### Calculated surface energy, mean nearest-neighbour distance and band gap for films that contain oxygen

Below are surface energy, mean nearest-neighbour distance and band gap for 17 films that contain oxygen. The values come from LDA calculations run in GPAW.

| crystal | crystal structure | film | surface energy (J/m²) | mean nearest-neighbour distance (Å) | band gap (eV) |
|---|---|---|---|---|---|
| CuO(10-10) | wurtzite | 5.4 Å | 0.691 | 1.8042 | 0.00 |
| HfTiO4(100) | I-4m2 | 5.8 Å | 1.045 | 1.8763 | 2.56 |
| NaLaO2(11-20) | R-3m | 5.4 Å | 1.352 | 2.2975 | 1.79 |
| BaCO3(001) | Pnma | 13.3 Å | 0.651 | 1.5569 | 3.68 |
| MgGeO3(11-20) | R-3 | 4.9 Å | 1.613 | 1.8558 | 2.72 |
| ZrO2(110) | I4_1/amd | 7.0 Å | 1.903 | 1.9689 | 3.28 |
| Cu3AgO2(110) | Cmce | 8.7 Å | 1.119 | 1.8818 | 0.21 |
| GeO2(100) | rutile | 4.4 Å | 1.368 | 1.8183 | 2.61 |
| SiO2(110) | I-4 | 6.2 Å | 1.844 | 1.5835 | 3.47 |
| CaO(110) | rock salt | 13.3 Å | 1.780 | 2.2788 | 2.37 |
| TiO(10-10) | P-62m | 11.4 Å | 2.397 | 1.9880 | 0.00 |
| YTaO4(010) | P2/c | 16.1 Å | 0.959 | 1.9431 | 4.15 |
| HfSnO4(100) | Cmmm | 6.7 Å | 1.093 | 1.9801 | 1.90 |
| TiNbO4(100) | Cmmm | 13.1 Å | 0.952 | 1.8858 | 0.00 |
| TaNbW2O8(010) | Cmmm | 7.0 Å | 1.390 | 1.9289 | 0.00 |
| V2CO(11-20) | R-3m | 8.7 Å | 2.761 | 1.9565 | 0.00 |
| Ba2SnO4(001) | I4/mmm | 13.2 Å | 0.631 | 2.2277 | 2.68 |

2.761 J/m² for V2CO(11-20) is the highest surface energy listed. The lowest is 0.631 J/m², for Ba2SnO4(001). In this table, surface energy and mean nearest-neighbour distance show no clear relation. Similar surface energy does not mean similar mean nearest-neighbour distance. For NaLaO2(11-20) and GeO2(100), the surface energy is 1.352 J/m² and 1.368 J/m², the mean nearest-neighbour distance 2.2975 Å and 1.8183 Å.